For 7 crystals that contain carbon, the minimum direct gaps were calculated with G0W0@PBEsol using VASP, and the results are given below. These calculations start from structures relaxed with another method, PBEsol. The mean atomic mass requires no calculation beyond the formula itself.

\begin{tabular}{lrrr}
\hline
crystal & structure & mean atomic mass (u) & minimum direct gap (eV) \\
\hline
MgC2 & C2/c & 16 & 5.067 \\
CaZnC2O6 & R-3 & 23 & 7.856 \\
Si5GeC6 & P3m1 & 24 & 4.008 \\
HfSiC2 & P6\_3mc & 58 & 1.495 \\
SnC & P3m1 & 65 & 1.363 \\
SnC & zinc blende & 65 & 1.281 \\
SnC & wurtzite & 65 & 1.568 \\
\hline
\end{tabular}

Of all entries, CaZnC2O6 has the largest minimum direct gap, 7.856 eV, and SnC (zinc blende) the smallest, 1.281 eV. The minimum direct gap generally runs against the mean atomic mass: a higher mean atomic mass mostly comes with a smaller minimum direct gap. The tendency does not hold for CaZnC2O6 and MgC2. With 23 u against 16 u, CaZnC2O6 leads in mean atomic mass, while its minimum direct gap of 7.856 eV is larger than the 5.067 eV of MgC2.